The table below lists the maximum atomic spin moment and degree of spin polarisation near the Fermi level of 8 crystals that contain gallium, all calculated with vdW-DF-cx in SIESTA. These values rest on structures that had already been relaxed with a different method, PBEsol.

```
crystal,structure,max. spin moment of an atom (μB),degree of spin polarisation (%)
Ti2AlGaO6,R3,0.9,99.96
GaFe2Sb,Pmn2_1,2.1,24.50
GaFe2Au,P4/mmm,2.4,53.12
MgMn2GaNi4,R-3m,3.4,34.90
Mn2GaInNi4,R-3m,3.4,27.88
Mn2GaCdNi4,R-3m,3.4,36.76
Mn2GaTlNi4,R-3m,3.5,22.41
Mn2GaNi4Pb,R-3m,3.5,15.35
```

Looking at degree of spin polarisation near the Fermi level alone, Ti2AlGaO6 leads with 99.96 %, and Mn2GaNi4Pb trails with 15.35 %. By and large, the higher the degree of spin polarisation near the Fermi level, the smaller the maximum atomic spin moment. Mn2GaCdNi4 and GaFe2Sb go against this tendency. Mn2GaCdNi4 has the higher degree of spin polarisation near the Fermi level (36.76 % against 24.50 %), yet its maximum atomic spin moment is larger than that of GaFe2Sb: 3.4 μB compared with 2.1 μB. For degree of spin polarisation near the Fermi level, the 5 crystals that contain nickel average 27.46 %, against 59.19 % for the others.